Calculated Poisson's ratio, transverse speed of sound and longitudinal speed of sound of crystals that contain copper

Listed below are 13 crystals that contain copper with their Poisson's ratio, transverse speed of sound and longitudinal speed of sound. All values were calculated with PET-OMat-S in UPET.

| crystal | structure | Poisson's ratio | transverse speed of sound (km/s) | longitudinal speed of sound (km/s) |
|---|---|---|---|---|
| In3Cu2Ag2Sn | Pmm2 | 0.37 | 1.4 | 3.125 |
| NiCuAg4Sn2 | Pm | 0.38 | 1.5 | 3.401 |
| CuPd2Sb | P3m1 | 0.39 | 1.6 | 3.703 |
| CuSnTeSe | R3m | 0.36 | 1.6 | 3.467 |
| Ti3Co4Cu | R-3m | 0.38 | 2.4 | 5.574 |
| CoCu4 | I4/m | 0.33 | 2.5 | 5.019 |
| CoNi2Cu4Ir | Pm | 0.32 | 2.5 | 4.915 |
| NiCu4 | C2/m | 0.33 | 2.6 | 5.104 |
| Fe2CoCu | I4/mmm | 0.33 | 2.6 | 5.279 |
| CoCu | Cm | 0.32 | 2.7 | 5.343 |
| Al2CuPSe2 | I-4m2 | 0.29 | 2.9 | 5.400 |
| Al2Co2Cu | R-3m | 0.31 | 3.0 | 5.751 |
| Cr3CuN | Pm-3m | 0.30 | 3.5 | 6.586 |

- The longitudinal speed of sound ranges from 3.125 km/s for In3Cu2Ag2Sn to 6.586 km/s for Cr3CuN.
- A tendency can be seen for the transverse speed of sound to be higher where the longitudinal speed of sound is higher.
- Against this tendency, Ti3Co4Cu has a higher longitudinal speed of sound than NiCu4 (5.574 km/s against 5.104 km/s) and still a lower transverse speed of sound (2.4 km/s against 2.6 km/s).